**Values of net spin moment per atom, formation energy and lattice parameter a for crystals of space group P3m1 that contain tellurium**

We calculated the net spin moment per atom, formation energy and lattice parameter a of 6 crystals of space group P3m1 that contain tellurium with LDA, using SIESTA 5.4.2, and collected the results in this table. No calculation is needed for the mean atomic mass, since the formula fixes it.

| crystal | net moment per atom (μB) | mean atomic mass (u) | formation energy (eV/atom) | a (Å) |
|---|---|---|---|---|
| VWMo2Te8 | 0.0 | 120.6 | -0.1810 | 3.512 |
| MnHgTeSe | 1.2 | 115.5 | 0.0804 | 4.315 |
| VSn2Te3SeS2 | 0.1 | 90.5 | -0.3272 | 3.766 |
| Zr2HfVTe8 | 0.1 | 119.4 | -0.7226 | 3.812 |
| Re4TeSe5S2 | 0.0 | 111.0 | -0.1070 | 3.213 |
| MgMnTe2 | 1.2 | 83.6 | -0.1899 | 4.467 |

The largest lattice parameter a in the table belongs to MgMnTe2, at 4.467 Å, and the smallest lattice parameter a belongs to Re4TeSe5S2, at 3.213 Å. Crystals with a larger net spin moment per atom tend to have a larger lattice parameter a as well.